**Results for crystals of space group Immm that contain fluorine: band gap, lattice parameter b, mean nearest-neighbour distance and formation energy**

For 6 crystals of space group Immm that contain fluorine, the band gap, lattice parameter b, mean nearest-neighbour distance and formation energy were calculated with PBEsol, using GPAW. The results are collected in the following table.

\begin{tabular}{lrrrr}
\hline
crystal & band gap (eV) & b (Å) & mean nearest-neighbour distance (Å) & formation energy (eV/atom) \\
\hline
GaSnF5 & 2.77 & 6.783 & 1.97 & -2.42 \\
AlFeF5 & 0.39 & 6.200 & 1.83 & -2.76 \\
Ca2ZnF6 & 5.19 & 5.292 & 2.22 & -3.32 \\
MgZn3F8 & 3.95 & 6.639 & 2.01 & -2.60 \\
ZnSn2F6 & 2.89 & 5.274 & 2.13 & -2.16 \\
ZnCd2F6 & 2.95 & 5.269 & 2.21 & -2.14 \\
\hline
\end{tabular}

Crystals with a larger mean nearest-neighbour distance tended to have a smaller lattice parameter b. This did not hold for GaSnF5 and AlFeF5. The mean nearest-neighbour distance of GaSnF5 was larger (1.97 Å against 1.83 Å), while its lattice parameter b was larger (6.783 Å against 6.200 Å). Among the crystals of the table, GaSnF5 had the largest lattice parameter b, at 6.783 Å, and ZnCd2F6 the smallest, at 5.269 Å.